Here you find calculated density of states near the Fermi level and Fermi velocity for 15 crystals with the fluorite structure. The method is r2SCAN, and the program is the unnamed code. Note the difference: the mean atomic mass is not computed. It is fixed by the formula.

```
crystal  DOS within 0.2 eV of the Fermi level (states/eV per atom)  mean Fermi velocity (×10⁵ m/s)  mean atomic mass (u)
CrH2                                                          0.29                           4.566                 18.00
CoSi2                                                         0.32                           7.895                 38.37
IrSn2                                                         0.40                           8.069                143.21
CoGe2                                                         0.43                           6.350                 68.06
IrO2                                                          0.46                           4.682                 74.74
AuSn2                                                         0.50                          10.207                144.80
VO2                                                           0.60                           1.505                 27.65
CO2                                                           0.64                           4.080                 14.67
NiPt2                                                         0.67                           3.312                149.62
ZrSi2                                                         0.87                           4.938                 49.13
NiMo2                                                         1.21                           3.659                 83.53
LaN2                                                          1.39                           3.100                 55.64
PrO2                                                          1.58                           0.879                 57.64
ZrCl2                                                         1.89                           1.384                 54.04
LaI2                                                          1.94                           1.342                130.90
```

The Fermi velocity is highest for AuSn2 (10.207 ×10⁵ m/s) and lowest for PrO2 (0.879 ×10⁵ m/s). Crystals with a higher Fermi velocity tend to have a lower density of states near the Fermi level. The trend is not strict. For AuSn2 the Fermi velocity is 10.207 ×10⁵ m/s, for CrH2 it is 4.566 ×10⁵ m/s. So AuSn2 has the higher Fermi velocity. But the density of states near the Fermi level of AuSn2 (0.50 states/eV per atom) is higher than that of CrH2 (0.29 states/eV per atom). Likewise, ZrSi2 does not follow the trend when set against VO2. Its Fermi velocity is higher (4.938 ×10⁵ m/s versus 1.505 ×10⁵ m/s). But its density of states near the Fermi level is higher (0.87 states/eV per atom versus 0.60 states/eV per atom).